## Calculated densities of states near the Fermi level of crystals that contain tellurium

This table summarizes densities of states near the Fermi level of 6 crystals that contain tellurium, as computed at the revPBE level with GPAW 26.7.0. Prior to these calculations, the geometries were relaxed using PBE+D3(BJ). The mean atomic mass is not a calculated result but follows from the formula.

| crystal | structure | DOS within 0.2 eV of the Fermi level (states/eV per atom) | mean atomic mass (u) |
|---|---|---|---|
| VPtTe4 | P2/m | 0.60 | 126.1 |
| TiMoTeS3 | P3m1 | 0.61 | 61.3 |
| Re2TeS3 | P3m1 | 0.81 | 99.4 |
| Pt2SnTe6 | P-3m1 | 0.45 | 141.6 |
| TaTeS | R3m | 0.97 | 113.5 |
| ReMoTeS3 | P3m1 | 0.36 | 84.3 |

Within this table, mean atomic mass gives little indication of density of states near the Fermi level. Densities of states near the Fermi level range from 0.36 states/eV per atom for ReMoTeS3 to 0.97 states/eV per atom for TaTeS.